Gap between filled and empty levels, outward shift of the neighbours and defect formation energy for point defects in crystals that contain sulfur

The table lists 17 point defects in crystals that contain sulfur. For each, it gives the gap between filled and empty levels, outward shift of the neighbours and defect formation energy. The values were calculated with PBE+D3(BJ) in VASP 6.6.1.

| crystal | crystal structure | defect | gap between filled and empty levels (eV) | mean outward shift of neighbours (Å) | defect formation energy (eV) |
|---|---|---|---|---|---|
| Sn4SeS7 | Pm | S vacancy (site 6 of 7), cell of 23 atoms | 0.493 | 0.01 | 1.781 |
| WMoTeS3 | P3m1 | Mo-on-W antisite, cell of 24 atoms | 0.257 | 0.00 | -0.436 |
| SnSeS | P3m1 | S vacancy (site 1 of 3), cell of 35 atoms | 0.506 | 0.03 | 1.705 |
| WMoS4 | P-3m1 | W-on-Mo antisite, cell of 48 atoms | 0.793 | 0.00 | 0.161 |
| ZrHf3Se3S5 | Pm | S vacancy (site 4 of 5), cell of 35 atoms | 0.000 | 0.35 | 3.651 |
| ZrSnSeS3 | P3m1 | S vacancy (site 1 of 3), cell of 23 atoms | 0.491 | 0.01 | 1.846 |
| Ga2In2SeS3 | P3m1 | Se-on-Ga antisite (site 2 of 2), cell of 32 atoms | 0.000 | 0.24 | 2.515 |
| In4TeSeS2 | P3m1 | In-on-Se antisite, cell of 32 atoms | 0.000 | -0.06 | 2.602 |
| Mo2TeSeS2 | P3m1 | S-on-Mo antisite (next to 3 S and 3 Se), cell of 24 atoms | 0.000 | 0.07 | 5.317 |
| W4Se3S5 | Cm | S-on-Se antisite (site 3 of 3), cell of 24 atoms | 0.878 | -0.02 | -0.582 |
| In2SeS | P-3m1 | In-on-S antisite, −1.5% biaxial strain in the (0001) plane, cell of 32 atoms | 0.000 | -0.02 | 3.087 |
| W2SeS3 | R3m | W vacancy (next to 6 S), cell of 23 atoms | 0.000 | 0.01 | 6.358 |
| WMoSe2S2 | P-6m2 | S vacancy, −1.5% biaxial strain in the (0001) plane, cell of 23 atoms | 0.435 | -0.04 | 3.505 |
| ZrHfSe2S2 | P-3m1 | S-on-Se antisite, cell of 24 atoms | 0.217 | -0.02 | -0.556 |
| Mo4TeSeS6 | P3m1 | S vacancy (site 2 of 6), cell of 35 atoms | 0.000 | 0.02 | 3.389 |
| Al2SeS | R3m | Se-on-S antisite (site 2 of 2), cell of 32 atoms | 1.188 | 0.05 | 0.503 |
| WSeS | Pm | W vacancy (site 2 of 4), cell of 23 atoms | 0.000 | -0.01 | 5.438 |

The S vacancy in ZrHf3Se3S5 had the largest outward shift of the neighbours in the table, 0.35 Å. The In-on-Se antisite in In4TeSeS2 had the smallest, -0.06 Å. Outward shift of the neighbours and defect formation energy showed no clear relation in this table. The 3 crystals that contain zirconium had a mean outward shift of the neighbours of 0.11 Å. The others averaged 0.02 Å.

The defect energies were for neutral defects, with atoms exchanged with the pure elements.